The table summarizes r2SCANh results from VASP for the maximum atomic spin moment and band gap of 6 crystals that contain fluorine. Before these calculations, all structures were relaxed with PBEsol. Only the mean atomic mass is not computed here. It is fixed by the formula of each crystal.

| crystal | structure | mean atomic mass (u) | max. spin moment of an atom (μB) | band gap (eV) |
|---|---|---|---|---|
| MnF2 | rutile | 31.0 | 4.6 | 4.25 |
| FeF3 | R-3c | 28.2 | 4.3 | 4.43 |
| BaMnAsF | P4/nmm | 71.5 | 4.1 | 1.78 |
| CoF2 | rutile | 32.3 | 2.8 | 3.69 |
| LiVF3 | R-3 | 23.0 | 2.6 | 4.49 |
| NiF2 | rutile | 32.2 | 1.8 | 5.01 |

In this set the mean atomic mass and the band gap pull in opposite directions: where the mean atomic mass is higher, the band gap is mostly smaller. Still, there are departures from the trend, such as NiF2 and FeF3. Here NiF2 has the higher mean atomic mass, at 32.2 u against 28.2 u, while its band gap is larger, at 5.01 eV against 4.43 eV. Although CoF2 and NiF2 are almost identical in mean atomic mass (32.3 u versus 32.2 u), they differ noticeably in band gap (3.69 eV versus 5.01 eV).